**Volume per atom and Young's modulus of crystals that contain tantalum**

Below are the volume per atom and Young's modulus of 11 crystals that contain tantalum. The values come from PBEsol calculations done in VASP 6.6.1, not from measurement.

```json
[
  {"crystal": "TaCu3Te3Se", "structure": "R3m", "volume per atom (Å³)": 24.43, "Young's modulus (GPa)": 59.83},
  {"crystal": "Ta4NiPt", "structure": "I422", "volume per atom (Å³)": 16.28, "Young's modulus (GPa)": 261.90},
  {"crystal": "MgTaVO6", "structure": "Amm2", "volume per atom (Å³)": 15.65, "Young's modulus (GPa)": 53.17},
  {"crystal": "TiTaSi", "structure": "P-62m", "volume per atom (Å³)": 15.39, "Young's modulus (GPa)": 252.79},
  {"crystal": "Ba2TaSnO6", "structure": "Fm-3m", "volume per atom (Å³)": 14.92, "Young's modulus (GPa)": 174.69},
  {"crystal": "TaNiSi4", "structure": "R-3m", "volume per atom (Å³)": 14.64, "Young's modulus (GPa)": 191.23},
  {"crystal": "Ta3Be2", "structure": "P4/mbm", "volume per atom (Å³)": 13.83, "Young's modulus (GPa)": 278.51},
  {"crystal": "BaTaAlPbO6", "structure": "F-43m", "volume per atom (Å³)": 12.32, "Young's modulus (GPa)": 256.86},
  {"crystal": "Sr2TaAlO6", "structure": "P4/mmm", "volume per atom (Å³)": 12.01, "Young's modulus (GPa)": 291.93},
  {"crystal": "Ta2W3C5", "structure": "P-6m2", "volume per atom (Å³)": 10.69, "Young's modulus (GPa)": 570.16},
  {"crystal": "TaV2N3", "structure": "R32", "volume per atom (Å³)": 9.21, "Young's modulus (GPa)": 613.04}
]
```

As a rule, the Young's modulus tends to be lower where the volume per atom is larger. Compare Ta4NiPt and Ba2TaSnO6: Ta4NiPt has a larger volume per atom, 16.28 Å³ against 14.92 Å³, and still its Young's modulus of 261.90 GPa is higher than the 174.69 GPa of Ba2TaSnO6.